Calculated maximum gap near the Fermi level and defect formation energy for point defects in crystals that contain aluminium

Below are 19 point defects in crystals that contain aluminium. For each, the maximum gap near the Fermi level and defect formation energy were calculated with PBEsol, using VASP.

```
crystal     crystal structure                                                      defect  max. gap near the Fermi level (eV)  defect formation energy (eV)
Al4As3P                  Pmm2  As-on-Al antisite (next to 2 As and 2 P), cell of 32 atoms                                 0.3                           2.3
Na3AlGeSe                Ima2                           Se interstitial, cell of 25 atoms                                 0.3                          -1.3
AlGa4As5                  I-4                           Li interstitial, cell of 31 atoms                                 0.7                           0.2
Na2AlCoO4                C2/m                                Co vacancy, cell of 31 atoms                                 0.7                           3.9
AlIn3S6                    R3                   S vacancy (site 1 of 2), cell of 29 atoms                                 0.7                           2.1
Al2In3AsP4                 Cm                            P interstitial, cell of 31 atoms                                 0.8                           3.1
Al2AsP                   P3m1                                As vacancy, cell of 35 atoms                                 0.9                           3.6
Al3SbAs2                 Imm2                         Sb-on-As antisite, cell of 30 atoms                                 1.0                           0.7
Ba2TaAlO6              P4/mmm                                Al vacancy, cell of 39 atoms                                 1.0                          10.5
Al2Ga3InN6               P3m1           In-on-Ga antisite (site 2 of 3), cell of 36 atoms                                 1.2                           1.5
Al2Ga2AsP3               Amm2                          P-on-As antisite, cell of 32 atoms                                 1.3                          -0.3
AlGa7P8                  P3m1           Al-on-Ga antisite (site 6 of 7), cell of 48 atoms                                 1.3                          -0.3
Al5BN6                     R3                            B interstitial, cell of 49 atoms                                 1.5                           4.8
AlIn3O6                    R3                                Al vacancy, cell of 39 atoms                                 1.7                          12.7
Cs2NaAlCl6              Fm-3m                            H interstitial, cell of 31 atoms                                 1.8                           2.3
AlPS4                     I-4                          Al-on-P antisite, cell of 30 atoms                                 2.0                           0.8
Sc3AlN4                 P-43m                         Al-on-Sc antisite, cell of 32 atoms                                 2.5                           0.7
ScAlN2                   P3m1                            O interstitial, cell of 37 atoms                                 2.9                          -0.7
LaAlO3                   R-3c                                Al vacancy, cell of 39 atoms                                 3.9                          12.5
```

The table gives no sign of a clear link between the defect formation energy and the maximum gap near the Fermi level. On average, the maximum gap near the Fermi level is 0.8 eV for the 6 crystals that contain arsenic, and 1.7 eV for the rest. In defect formation energy, the Al vacancy in AlIn3O6 and the Al vacancy in LaAlO3 are nearly alike, at 12.7 eV and 12.5 eV. In maximum gap near the Fermi level they differ clearly, at 1.7 eV and 3.9 eV.

Here the defects carry no charge. Their energies are referenced to the pure elements, with which atoms are exchanged.